### Point defects in crystals that contain selenium, calculated distance to the site's neighbours and change in volume per atom

VASP 6.6.1 calculations with r2SCAN+D3(BJ) gave the distance to the site's neighbours and change in volume per atom of the 7 point defects in crystals that contain selenium tabulated below.

```
crystal     crystal structure                      defect  mean distance to neighbours (Å)  change in volume (%)
TaMoSe3S                 P3m1                     16.7% P                             2.44                 -1.25
W4Te3Se5                 P3m1                       20% P                             2.39                 -1.23
Ga8Se5S3                 P3m1                    12.5% Si                             2.39                 -1.16
NbWMo2Se8               P-6m2   S-doped, cell of 36 atoms                             2.41                 -0.52
WSe2                 P6_3/mmc  Si-doped, cell of 24 atoms                             2.49                  1.33
NbWSe2S2                P-6m2  Sb-doped, cell of 24 atoms                             2.89                  2.40
Cd3Hg3SeS5               P3m1                      20% Bi                             2.90                  5.71
```

Cd3Hg3SeS5 with 20% Bi has the largest change in volume per atom in the table (5.71 %), TaMoSe3S with 16.7% P the smallest change in volume per atom (-1.25 %). Where the change in volume per atom is larger, the distance to the site's neighbours is mostly larger as well. The tendency fails for Ga8Se5S3 with 12.5% Si compared with TaMoSe3S with 16.7% P: change in volume per atom -1.16 % against -1.25 %, yet distance to the site's neighbours 2.39 Å against 2.44 Å, so its distance to the site's neighbours is smaller despite its larger change in volume per atom.